## Computed effective electron mass and volume per atom of selected crystals that contain germanium

The table below gives the effective electron mass and volume per atom of 12 crystals that contain germanium. All values were calculated with r2SCAN in the unnamed code.

```
crystal                    electron mass (mₑ)  volume per atom (Å³)
CsKGe2I6 (R3m)                          0.315                44.495
HfSi4Ge3O16 (P1)                        0.612                16.332
ZnCdGe2O6 (R3)                          0.240                10.608
SrAl2Ge2O8 (P-3)                        0.444                14.610
TiGeO3 (cubic perovskite)               0.291                11.445
Sr2Al3Ge3PbH3 (R3)                      0.268                19.571
Zr2GeO6 (Immm)                          0.573                10.368
Ti2SiGeO8 (Immm)                        0.755                 9.482
SiGeSn2O8 (C2)                          0.476                15.991
Ge2SnN4 (R3m)                           0.160                11.030
Si4GeC3O16 (C2)                         0.688                11.137
Ge3As4 (P31c)                           0.337                25.058
```

For this set of crystals, the volume per atom and the effective electron mass appear to vary independently of each other.